### Crystals of space group R-3m and their formation energies

Calculated values of formation energies are reported here for 17 crystals of space group R-3m. They were obtained with UPET at the PET-MAD-S 1.6 level. Unlike the other columns, the mean atomic mass is obtained from the formula alone and not from the calculations.

```
crystal     mean atomic mass (u)  formation energy (eV/atom)
CsLuF4                        64                       −3.92
BaMgF4                        40                       −3.80
CaPbF4                        54                       −3.41
Cs2ClF                        80                       −2.55
K4TaInCl12                    49                       −1.88
HfTi2Nb2N5                    53                       −1.64
Sc2GeS                        49                       −1.52
ZrNb3N4                       53                       −1.33
ScAl2GaN4                     28                       −1.31
Zr4HfSe10                     89                       −1.25
Hf2Mo2CN3                     75                       −0.94
Ti2GaC                        44                       −0.87
MgCN2                         16                       −0.81
TiTa                         114                        0.11
GaBi                         139                        0.29
HgCN2                         60                        0.41
Li2Pd3SN8                     34                        0.86
```

The formation energy and the mean atomic mass do not appear to be correlated in any obvious way for these crystals. Taking the 4 entries that contain fluorine separately, we obtain a mean formation energy of −3.42 eV/atom, against −0.76 eV/atom for the rest of the table. Across the table, the formation energy is highest for Li2Pd3SN8 (0.86 eV/atom) and lowest for CsLuF4 (−3.92 eV/atom). No conclusion about the synthesis of these crystals can be drawn from calculations of this type, and some of the structures exist only on paper.